For 6 point defects in crystals that contain bromine, the substitution energy, distance to the site's neighbours and change in volume per atom given here were obtained from PET-OMAD-S calculations carried out with UPET.

```
crystal   crystal structure                      defect  substitution energy (eV)  mean distance to neighbours (Å)  change in volume (%)
Cu2SeBr                 R3m  Cl-doped, cell of 28 atoms                     -0.17                             2.35                 -1.09
CdSbS2Br               C2/m  Bi-doped, cell of 30 atoms                      0.69                             2.82                  2.41
CaMgAsBr               Pmm2   P-doped, cell of 32 atoms                     -0.03                             2.58                 -0.41
Sc2PBr3              P4/mmm   S-doped, cell of 24 atoms                     -1.84                             2.70                 -0.41
LiBr               wurtzite  Na-doped, cell of 36 atoms                      0.21                             2.78                  2.00
CsGeBr3                 R3m  Al-doped, cell of 35 atoms                     -1.05                             2.53                 -2.79
```

In general, a larger distance to the site's neighbours goes along with a larger change in volume per atom in this set. This is not without exceptions. Al-doped CsGeBr3, whose distance to the site's neighbours of 2.53 Å is larger than that of Cl-doped Cu2SeBr (2.35 Å), has a change in volume per atom of -2.79 %, which is smaller than the -1.09 % of Cl-doped Cu2SeBr. Among the entries, Bi-doped CdSbS2Br has the largest change in volume per atom at 2.41 %, while Al-doped CsGeBr3 has the smallest, at -2.79 %. Only neutral defects are treated, and the energies assume that atoms are exchanged with the pure elements.